The lattice parameter a, Young's modulus and bulk modulus below were calculated for 12 crystals of space group P3m1 that contain carbon with LDA, using CP2K 2026.2.

```
crystal  a (Å)  Young's modulus (GPa)  bulk modulus (GPa)
GeSn2C    3.84                 107.57               80.51
B2TeC     3.10                 117.48               81.33
Si3Sn2C   3.82                 122.50               85.64
Ge7C      3.77                 142.25               85.23
SiGePbC   3.73                 147.65               91.75
Ge3C      3.55                 152.96              104.86
Si3C      3.35                 160.10              117.17
Si5C      3.54                 160.69              108.68
SiPbC2    3.34                 279.86              160.67
SiSnC2    3.28                 323.06              178.82
Si3PbC4   3.20                 357.15              191.56
GeC       3.18                 395.94              197.75
```

- A higher Young's modulus tends to go with a higher bulk modulus.
- One exception is Ge7C compared with Si3Sn2C: a higher Young's modulus (142.25 GPa against 122.50 GPa), but a lower bulk modulus (85.23 GPa against 85.64 GPa).
- The highest bulk modulus belongs to GeC at 197.75 GPa, the lowest bulk modulus to GeSn2C at 80.51 GPa.